This file holds effective hole mass and band gap for 12 crystals that contain boron. The values come from mBJ calculations run in VASP. Structure relaxation was done with PBE prior to the calculations listed here. The mean atomic mass is not a calculated result. It follows from the formula.

```
crystal      structure  mean atomic mass (u)  hole mass (mₑ)  band gap (eV)
LaBO3           P2_1/m                    40            1.71            4.3
RbMg2BO3F2         R32                    26            4.93            8.3
RbZn2BO3F2         R32                    35            2.70            6.4
Al6GaBP8         P-42m                    31            0.40            2.1
Cs4GaB3Se12         P1                    79            2.26            2.4
AlBPN             P3m1                    21            0.43            2.3
AlBP2               Pm                    25            0.42            1.4
LiBS2              R3m                    20            0.94            1.7
B6As2PN3          P31m                    24            0.33            0.7
B2TeS2          I4_1md                    43            0.98            2.4
AlGa2BAs4           Pm                    60            0.21            1.1
RbCd2BO3F2         R32                    45            2.87            5.3
```

The table shows a trend. Where the band gap is larger, the effective hole mass is mostly larger. One exception is LaBO3. It has a larger band gap than Cs4GaB3Se12 (4.3 eV against 2.4 eV), but its effective hole mass is smaller (1.71 mₑ against 2.26 mₑ). The band gap is largest for RbMg2BO3F2 and smallest for B6As2PN3. The values are 8.3 eV and 0.7 eV. 3 crystals in the table contain fluorine. Their mean band gap is 6.7 eV, against 2.0 eV for the rest.